Crystals of space group R-3m, with density and mean nearest-neighbour distance

Below are 11 crystals of space group R-3m, each with its density and mean nearest-neighbour distance as calculated with PET-OMat-S+D3(BJ) in UPET 0.3.1.

| crystal | density (g/cm³) | mean nearest-neighbour distance (Å) |
|---|---|---|
| MnBi2Te4 | 7.609 | 2.979 |
| Y3InN4 | 6.516 | 2.401 |
| Cu7AgO4 | 6.425 | 1.854 |
| GaInCu2O4 | 6.238 | 1.910 |
| ScGaN2 | 5.701 | 2.170 |
| Y2Al3N5 | 5.140 | 2.156 |
| AlCuO2 | 5.117 | 1.879 |
| MgGa2Se4 | 4.721 | 2.422 |
| MgI2 | 4.589 | 2.911 |
| LiInCl4 | 3.252 | 2.421 |
| AlP | 2.316 | 2.294 |

The density ranges from 2.316 g/cm³ for AlP up to 7.609 g/cm³ for MnBi2Te4. Knowing the mean nearest-neighbour distance of a crystal in this table tells us little about its density. Averaged over the 3 crystals that contain aluminium, the density is 4.191 g/cm³. Over the remaining ones it is 5.631 g/cm³.